**Crystals of space group Fm-3m and their computed band gaps**

We calculated band gaps for 17 crystals of space group Fm-3m. The method was optB88-vdW, and the program was SIESTA. The geometries used here were relaxed with PBEsol first. The mean atomic mass column is derived from the formula alone.

```
crystal     mean atomic mass (u)  band gap (eV)
Cs2LiYCl6                   57.4          4.823
Cs2LiLaCl6                  62.4          4.673
Ba2ZrSnO6                   58.1          4.024
Cs2LiBiCl6                  69.4          3.589
Ba2ZrHfO6                   64.0          3.360
Ca2ZrPbO6                   47.5          2.881
Cs2LiInCl6                  60.0          2.773
Sr2ZrPbO6                   57.0          2.627
Ba2ZrTiO6                   51.0          2.385
Ba2ZrPbO6                   66.9          2.217
CsLiTa2O6                   59.8          2.042
CaTi2GeO6                   30.4          2.001
ZrSn2PbO6                   63.2          1.862
AlOs3                      149.4          0.000
AlFe3                       48.6          0.000
AlMo3                       78.7          0.000
ZnPt6Sn                    169.3          0.000
```

No clear pattern links the mean atomic mass to the band gap in this set. The band gap decreases steadily along Ca2ZrPbO6 2.881 eV, Sr2ZrPbO6 2.627 eV, Ba2ZrPbO6 2.217 eV. Only one element changes, going down its group. Cs2LiLaCl6 and ZrSn2PbO6 have nearly the same mean atomic mass, 62.4 u and 63.2 u. Their band gap differs clearly: 4.673 eV against 1.862 eV. The 3 crystals that contain aluminium have a mean band gap of 0.000 eV. The others average 2.804 eV.